This table holds calculated net spin moments per atom for 12 crystals of space group R3m. The method was SCAN, run in VASP. The geometries were not relaxed in these runs. They had been relaxed with PBE before. Mean atomic mass depends only on the formula. It is not a result of the calculations.

```
crystal	mean atomic mass (u)	net moment per atom (μB)
FeAgTeO	77	1.0
EuCdTeS	106	1.8
SrEuTeSe	112	1.8
Mn2CoCuSb2	79	1.3
MnHgSe2	103	1.2
FeAuSe2	103	1.0
MnCdSe2	81	1.2
CrAgSeS	68	0.8
HfCrCN	64	0.7
Mn2NiCuSb2	79	1.5
Mn2FeCuSb2	79	1.6
Zr2HfCrN4	59	0.3
```

The mean net spin moment per atom is 0.6 μB for the 3 crystals that contain chromium. It is 1.4 μB for the remaining ones. The mean atomic mass tends to follow the net spin moment per atom. It is mostly higher where the net spin moment per atom is larger. Check Mn2CoCuSb2 and FeAuSe2 for yourself. Mn2CoCuSb2 has the larger net spin moment per atom (1.3 μB, against 1.0 μB for FeAuSe2), yet its mean atomic mass (79 u) is lower than that of FeAuSe2 (103 u).